## Distance to the site's neighbours and maximum gap near the Fermi level in a set of point defects in crystals that contain oxygen

This table gathers calculated distance to the site's neighbours and maximum gap near the Fermi level for 11 point defects in crystals that contain oxygen. The calculations were done in the unnamed plane-wave code with PBEsol.

```json
[
  {"crystal": "LaAlO3", "crystal structure": "R-3c", "defect": "Ga-doped, cell of 40 atoms", "mean distance to neighbours (Å)": 1.9551, "max. gap near the Fermi level (eV)": 4.0},
  {"crystal": "Sr3V2O8", "crystal structure": "R-3m", "defect": "Nb-doped, cell of 26 atoms", "mean distance to neighbours (Å)": 1.8322, "max. gap near the Fermi level (eV)": 3.7},
  {"crystal": "Sc2O3", "crystal structure": "C2/m", "defect": "Ti-doped, cell of 45 atoms", "mean distance to neighbours (Å)": 2.0575, "max. gap near the Fermi level (eV)": 3.1},
  {"crystal": "ZrHf3O8", "crystal structure": "Pmm2", "defect": "6.25% N", "mean distance to neighbours (Å)": 2.0785, "max. gap near the Fermi level (eV)": 3.0},
  {"crystal": "CaTa4O11", "crystal structure": "P6_322", "defect": "S-doped, cell of 32 atoms", "mean distance to neighbours (Å)": 2.4378, "max. gap near the Fermi level (eV)": 2.5},
  {"crystal": "MgTi2O5", "crystal structure": "Cmcm", "defect": "Ag-doped, cell of 48 atoms", "mean distance to neighbours (Å)": 2.2268, "max. gap near the Fermi level (eV)": 1.4},
  {"crystal": "SnO2", "crystal structure": "rutile", "defect": "25% Na", "mean distance to neighbours (Å)": 2.2384, "max. gap near the Fermi level (eV)": 1.1},
  {"crystal": "MoO3", "crystal structure": "P2_1/c", "defect": "La-doped, cell of 32 atoms", "mean distance to neighbours (Å)": 2.3389, "max. gap near the Fermi level (eV)": 1.0},
  {"crystal": "La3SO3", "crystal structure": "R-3", "defect": "As-doped, cell of 28 atoms", "mean distance to neighbours (Å)": 3.0273, "max. gap near the Fermi level (eV)": 0.8},
  {"crystal": "BiFeO3", "crystal structure": "R3c", "defect": "Rh-doped, cell of 40 atoms", "mean distance to neighbours (Å)": 2.0892, "max. gap near the Fermi level (eV)": 0.7},
  {"crystal": "InAgO2", "crystal structure": "R-3m", "defect": "Pb-doped, cell of 28 atoms", "mean distance to neighbours (Å)": 2.2731, "max. gap near the Fermi level (eV)": 0.6}
]
```

Crystals with a larger maximum gap near the Fermi level mostly have a smaller distance to the site's neighbours. S-doped CaTa4O11 and Rh-doped BiFeO3 go against this. Although S-doped CaTa4O11 has the larger maximum gap near the Fermi level of the two, 2.5 eV against 0.7 eV, its distance to the site's neighbours is larger, 2.4378 Å against 2.0892 Å. The largest maximum gap near the Fermi level belongs to Ga-doped LaAlO3 (4.0 eV). The smallest maximum gap near the Fermi level belongs to Pb-doped InAgO2 (0.6 eV).